A look at the elastic constant C11, band gap and volume per atom of crystals of two elements

The table below lists the elastic constant C11, band gap and volume per atom of 10 crystals of two elements. I calculated all values with PBE+rVV10L in VASP 6.6.1.

```
crystal             C11 (GPa)  band gap (eV)  volume per atom (Å³)
InSb (zinc blende)      56.18          0.000                35.831
TaCu (P4/mmm)          242.91          0.000                15.003
InAs (zinc blende)      72.24          0.000                29.173
TiN (rock salt)        603.38          0.000                 9.522
GaSb (zinc blende)      73.77          0.000                29.535
GaAs (zinc blende)     101.63          0.232                23.426
CdSe (wurtzite)         67.00          0.509                29.275
SnC (zinc blende)      200.20          0.614                16.424
GaP (zinc blende)      127.31          1.559                20.610
GaN (zinc blende)      255.95          1.563                11.656
```

- The elastic constants C11 range from 56.18 GPa for InSb up to 603.38 GPa for TiN.
- As a rule of thumb, the elastic constant C11 and the volume per atom pull in opposite directions here: where the elastic constant C11 is higher, the volume per atom tends to be smaller.
- GaSb and InAs break the pattern. With 73.77 GPa, GaSb has the higher elastic constant C11 (against 72.24 GPa for InAs), while its volume per atom of 29.535 Å³ is larger than the 29.173 Å³ of InAs.